# Calculated formation energies of crystals of four elements

The formation energies shown here for 9 crystals of four elements were not measured but calculated, with PBEsol as implemented in VASP 6.6.1. The mean atomic mass required no calculation of the crystal and was obtained from the formula alone.

| crystal | structure | mean atomic mass (u) | formation energy (eV/atom) |
|---|---|---|---|
| LiCrPO4 | I-4 | 22.0 | -2.06 |
| NaLiNb4O10 | C2/m | 35.1 | -2.58 |
| Mn2FeAgO6 | R3 | 37.0 | -1.36 |
| LaScAlN3 | P3m1 | 42.1 | -1.35 |
| ZrNb2Pb3O9 | P4mm | 69.5 | -2.24 |
| Al3GaIn3As7 | R3m | 72.8 | -0.29 |
| Bi2TeCl2O | P-4m2 | 105.4 | -0.43 |
| InNi6CuAu4 | Pmm2 | 109.9 | 0.13 |
| Ge4Bi3SbTe10 | Pm | 128.6 | -0.09 |

In most cases, a higher mean atomic mass was accompanied by a higher formation energy. A comparison of ZrNb2Pb3O9 and Mn2FeAgO6 gave a contrary result: ZrNb2Pb3O9 had a higher mean atomic mass (69.5 u, against 37.0 u for Mn2FeAgO6), but its formation energy was lower (-2.24 eV/atom, against -1.36 eV/atom). A mean formation energy of -1.73 eV/atom was found for the 5 crystals that contain oxygen, and one of -0.40 eV/atom for the rest.